# Calculated density, volume per atom and formation energy of crystals of space group R-3m

The table below gives calculated density, volume per atom and formation energy for 7 crystals of space group R-3m, obtained with r2SCAN+D3(BJ) as implemented in the unnamed plane-wave code. The column giving mean atomic mass is obtained from each formula and is not an outcome of the calculations.

```
crystal   density (g/cm³)  volume per atom (Å³)  mean atomic mass (u)  formation energy (eV/atom)
Sr2N                 3.59                 29.15                  63.1                      -0.731
Al2TeSe2             4.87                 23.17                  67.9                      -0.734
TiSe2                5.07                 22.49                  68.6                      -1.292
Sn6As3P              5.44                 29.56                  96.8                       0.285
Sn3TeSe8             5.73                 26.94                  93.0                      -0.321
Sb2TeSe2             6.10                 28.82                 105.8                      -0.194
GaAgO2               7.35                 11.84                  52.4                      -1.445
```

Sn6As3P has the largest volume per atom of all entries, at 29.56 Å³. At the other end is GaAgO2, with 11.84 Å³. In most cases, the entries with a higher formation energy are also those with a larger volume per atom. Sn3TeSe8 and Sr2N go against this tendency. The formation energy of Sn3TeSe8 is higher (-0.321 eV/atom compared with -0.731 eV/atom), but its volume per atom, at 26.94 Å³, is smaller than the 29.15 Å³ of Sr2N.